Listed here are 14 films that contain iron with their net spin moment per atom and work function. These are calculated values, obtained with r2SCAN in the unnamed plane-wave code, not measurements. The crystal structures were relaxed beforehand with PBEsol, a different method from the one used for the values here.

| crystal | crystal structure | film | net moment per atom (μB) | work function (eV) |
|---|---|---|---|---|
| MnFe2Co(110) | P4/mmm | 3.9 Å | 2.814 | 4.93 |
| Fe3Sn(0001) | P6_3/mmc | 6.4 Å | 1.929 | 4.56 |
| Mn5Fe3Os2B10(100) | – | 7 Å, Os at the surface | 0.868 | 4.89 |
| FeNi3(111) | Cu3Au type | 6.0 Å | 1.339 | 5.09 |
| FeNiB(010) | – | 8 Å, Fe at the surface | 0.921 | 3.80 |
| FeCo4Ru(001) | – | 8 Å, Ru at the surface | 1.719 | 5.19 |
| FeSn(10-10) | P6/mmm | 7.5 Å | 1.239 | 4.25 |
| Fe3CoNiPd(010) | Cm | 5.4 Å | 1.995 | 4.63 |
| FeCo2Pt(110) | Pmmm | 4.2 Å | 1.853 | 5.00 |
| Fe5Co4Ni(110) | P4/mmm | 5.9 Å | 2.277 | 4.97 |
| MnFeNiPt(110) | P4mm | 7.6 Å | 2.058 | 4.64 |
| Fe2B(101) | I4/mcm | 4.8 Å | 1.661 | 4.27 |
| Fe2Co4Ni(100) | – | 10 Å, Co at the surface | 1.959 | 4.60 |
| MnFe2Co3Ni(100) | – | 10 Å, Mn at the surface | 2.255 | 4.19 |

The largest net spin moment per atom in the table belongs to MnFe2Co(110) (2.814 μB). The smallest net spin moment per atom belongs to Mn5Fe3Os2B10(100) (0.868 μB). Sorting the table by the work function leaves the net spin moment per atom without any clear pattern. Of the crystals listed, 3 contain boron. Their mean net spin moment per atom is 1.150 μB, while that of the others is 1.949 μB. Although the work function of MnFe2Co(110) (4.93 eV) is close to that of Mn5Fe3Os2B10(100) (4.89 eV), their net spin moments per atom are well apart, at 2.814 μB and 0.868 μB.